Minimum direct gap, ionisation energy and electron affinity across films with (110) faces that contain nitrogen

The table below lists minimum direct gap, ionisation energy and electron affinity for 7 films with (110) faces that contain nitrogen. These are calculated values, obtained with LDA using VASP. For the structures themselves, a relaxation with PBEsol was done first, and these calculations start from it.

| crystal | crystal structure | film | minimum direct gap (eV) | ionisation energy (eV) | electron affinity (eV) |
|---|---|---|---|---|---|
| NaPN2(110) | I-42d | 10.5 Å | 3.19 | 5.496 | 2.61 |
| CdCN2(110) | I-42d | 13.8 Å | 2.54 | 6.272 | 4.20 |
| InN(110) | zinc blende | 3.5 Å | 1.15 | 5.789 | 4.64 |
| Ca2ZnN2(110) | I4/mmm | 10.0 Å | 1.05 | 3.859 | 2.93 |
| Sc2InN3(110) | I4/mmm | 4.5 Å | 1.00 | 4.322 | 3.32 |
| YSc3InN5(110) | I4mm | 4.6 Å | 0.79 | 3.575 | 2.79 |
| ScN(110) | – | 10 Å, Sc at the surface | 0.66 | 3.669 | 3.38 |

If you compare ionisation energies and minimum direct gaps, the crystals with the higher ionisation energies mostly also have the larger minimum direct gaps. CdCN2(110) and NaPN2(110) are a case where the trend breaks. Although CdCN2(110) has the higher ionisation energy, at 6.272 eV versus 5.496 eV, its minimum direct gap is smaller, at 2.54 eV versus 3.19 eV. The mean minimum direct gap is 0.82 eV for the 3 crystals that contain scandium and 1.98 eV for all the others. NaPN2(110) has the largest minimum direct gap, at 3.19 eV, while ScN(110) has the smallest, at 0.66 eV.